### Table of mean nearest-neighbour distance, formation energy and density for crystals of space group Imm2

The table lists the mean nearest-neighbour distance, formation energy and density of 11 crystals of space group Imm2, calculated with r2SCAN in VASP. No calculation is needed for the mean atomic mass, which follows from the formula.

<table>
<tr><th>crystal</th><th>mean atomic mass (u)</th><th>mean nearest-neighbour distance (Å)</th><th>formation energy (eV/atom)</th><th>density (g/cm³)</th></tr>
<tr><td>Ga2InSb3</td><td>103</td><td>2.682</td><td>-0.222</td><td>5.556</td></tr>
<tr><td>AlGaIn6Sb6P2</td><td>99</td><td>2.621</td><td>-0.245</td><td>5.257</td></tr>
<tr><td>Ta2W2Si7Ge</td><td>83</td><td>2.644</td><td>-0.284</td><td>9.770</td></tr>
<tr><td>Cu2GeSe3</td><td>73</td><td>2.386</td><td>-0.301</td><td>5.600</td></tr>
<tr><td>AlGa4Sb3As2</td><td>82</td><td>2.525</td><td>-0.315</td><td>5.168</td></tr>
<tr><td>In3SbAs2</td><td>103</td><td>2.675</td><td>-0.327</td><td>5.563</td></tr>
<tr><td>CoNiIrSi6</td><td>53</td><td>2.319</td><td>-0.459</td><td>6.540</td></tr>
<tr><td>TiRuMo2N2</td><td>61</td><td>2.076</td><td>-0.556</td><td>8.668</td></tr>
<tr><td>TiMoP2</td><td>51</td><td>2.461</td><td>-0.976</td><td>5.792</td></tr>
<tr><td>GaInCu2O4</td><td>47</td><td>1.901</td><td>-1.415</td><td>6.317</td></tr>
<tr><td>ZrHf3TiN5</td><td>74</td><td>2.220</td><td>-1.971</td><td>10.959</td></tr>
</table>

- Most crystals with a higher formation energy also show a larger mean nearest-neighbour distance.
- The tendency does not hold for AlGaIn6Sb6P2 and In3SbAs2. Although AlGaIn6Sb6P2 has the higher formation energy, -0.245 eV/atom against -0.327 eV/atom, its mean nearest-neighbour distance of 2.621 Å is smaller than the 2.675 Å of In3SbAs2.
- Likewise, CoNiIrSi6 and TiMoP2 do not follow the tendency: although the formation energy of CoNiIrSi6 (-0.459 eV/atom) is higher than that of TiMoP2 (-0.976 eV/atom), the mean nearest-neighbour distance of CoNiIrSi6 (2.319 Å) is smaller than that of TiMoP2 (2.461 Å).